**Volume per atom and band gap for a set of crystals that contain sulfur**

We consider here 14 crystals that contain sulfur, whose volume per atom and band gap were computed with PBEsol in Quantum ESPRESSO and are listed in the table that follows.

<table>
<tr><th>crystal</th><th>volume per atom (Å³)</th><th>band gap (eV)</th></tr>
<tr><td>ZrSnS4 (P-4m2)</td><td>21.00</td><td>0.0</td></tr>
<tr><td>CaIrS2O (Cmcm)</td><td>15.77</td><td>0.0</td></tr>
<tr><td>LaS (NiAs type)</td><td>25.05</td><td>0.0</td></tr>
<tr><td>Ti4BS2N (P-3m1)</td><td>12.26</td><td>0.0</td></tr>
<tr><td>LiInS (P4/mmm)</td><td>21.17</td><td>0.0</td></tr>
<tr><td>CdHgSeS (Ima2)</td><td>26.81</td><td>0.0</td></tr>
<tr><td>Ag8SO3 (P-42m)</td><td>19.03</td><td>0.2</td></tr>
<tr><td>BaCu2S2 (I4/mmm)</td><td>18.27</td><td>0.3</td></tr>
<tr><td>Ba2Li2CS (P-6m2)</td><td>21.19</td><td>0.4</td></tr>
<tr><td>Zn4CdSe3S2 (I-4m2)</td><td>22.04</td><td>1.2</td></tr>
<tr><td>CsInP2S6 (Imm2)</td><td>26.42</td><td>1.3</td></tr>
<tr><td>ScBiSO2 (I4mm)</td><td>15.46</td><td>1.7</td></tr>
<tr><td>Na3Y3Se5S (Cm)</td><td>24.46</td><td>1.8</td></tr>
<tr><td>AlAgS2 (I-42d)</td><td>20.68</td><td>1.8</td></tr>
</table>

The band gap does not appear to follow the volume per atom in any consistent way here. Although the volume per atom of CdHgSeS, 26.81 Å³, is close to that of CsInP2S6, 26.42 Å³, their band gaps differ markedly, at 0.0 eV and 1.3 eV. Those crystals that contain oxygen, 3 in number, average 16.75 Å³ in volume per atom, whereas the rest average 21.76 Å³. Of the crystals in the table, CdHgSeS has the largest volume per atom, at 26.81 Å³, and Ti4BS2N the smallest, at 12.26 Å³.